We begin with a table of 6 sheets that contain sulfur, giving the mean nearest-neighbour distance and band gap of each as calculated with PBE+D3(BJ) in the program GPAW.

| crystal | form | mean nearest-neighbour distance (Å) | band gap (eV) |
|---|---|---|---|
| NbS2 | 4 layers | 2.47 | 0.0 |
| TiMo3Se2S6 | 2 layers | 2.42 | 0.0 |
| W2Mo2Te7S | single layer | 2.66 | 0.0 |
| SnSeS | parallel, Se over Se | 2.64 | 0.8 |
| ZrS2 | 4 layers | 2.56 | 0.9 |
| WSeS | turned 180°, Se over W | 2.45 | 1.0 |

Knowing the band gap of a crystal in this table tells us little about its mean nearest-neighbour distance.